In the table below are the density and mean nearest-neighbour distance of 16 crystals that contain carbon. These values were not taken from elsewhere but calculated by us with MACE-MPA-0 in MACE. The mean atomic mass depends only on the formula, so it is not an outcome of the calculations.

| crystal | mean atomic mass (u) | density (g/cm³) | mean nearest-neighbour distance (Å) |
|---|---|---|---|
| ZrTa6SiC4 (P-6m2) | 104 | 12.82 | 2.30 |
| Ta4Nb2CN2 (P1) | 106 | 12.70 | 2.17 |
| Hf2CS (P6_3/mmc) | 100 | 11.19 | 2.38 |
| TiWC (Pna2_1) | 81 | 10.65 | 2.11 |
| HfNb2CN2 (P3m1) | 67 | 9.88 | 2.23 |
| Nb2VWC4 (Pmm2) | 59 | 9.03 | 2.19 |
| Nb2VCN2 (Amm2) | 46 | 7.34 | 2.18 |
| Mg2Co3Ni3C2 (Pmmm) | 43 | 6.51 | 2.04 |
| Sc2In2CdHgC4 (P-4m2) | 68 | 6.41 | 2.42 |
| Si3Sn2Pb2C3 (R3m) | 77 | 6.22 | 2.19 |
| Ti7NbC4 (R3m) | 40 | 4.90 | 2.11 |
| EuC6 (P6_3/mmc) | 32 | 4.89 | 1.64 |
| Ti3VAl2C2 (P3m1) | 34 | 4.24 | 2.26 |
| Si4GeC3 (Cm) | 28 | 3.55 | 1.96 |
| Al4C3 (R-3m) | 21 | 2.93 | 1.98 |
| MgCN2 (R-3m) | 16 | 2.32 | 1.49 |

Looking across the table, the mean atomic mass and the density mostly move together, so that a higher mean atomic mass usually comes with a higher density. The comparison between Si3Sn2Pb2C3 and Nb2VWC4 runs the other way. Although the mean atomic mass of Si3Sn2Pb2C3 is higher, at 77 u against 59 u, its density is lower, at 6.22 g/cm³ against 9.03 g/cm³. In spite of its heavier atoms, Si3Sn2Pb2C3 is less dense than Nb2VWC4, and this is explained by the larger volume per atom of Si3Sn2Pb2C3: 20.6 Å³, while that of Nb2VWC4 is 10.8 Å³. Because density equals mean atomic mass over volume per atom, this is sufficient to reverse the order set by the masses. The comparison of Sc2In2CdHgC4 with Nb2VCN2 also runs against the trend, since Sc2In2CdHgC4 reaches a higher mean atomic mass (68 u versus 46 u) but its density (6.41 g/cm³) is lower than that of Nb2VCN2 (7.34 g/cm³). The lower density of Sc2In2CdHgC4 compared with Nb2VCN2 comes despite its heavier atoms. The explanation lies in the volume per atom, which is 17.6 Å³ for Sc2In2CdHgC4 and 10.4 Å³ for Nb2VCN2, and because density is mass over volume per atom, the extra room outweighs the extra mass. The highest density in the table belongs to ZrTa6SiC4 (12.82 g/cm³), and the lowest to MgCN2 (2.32 g/cm³).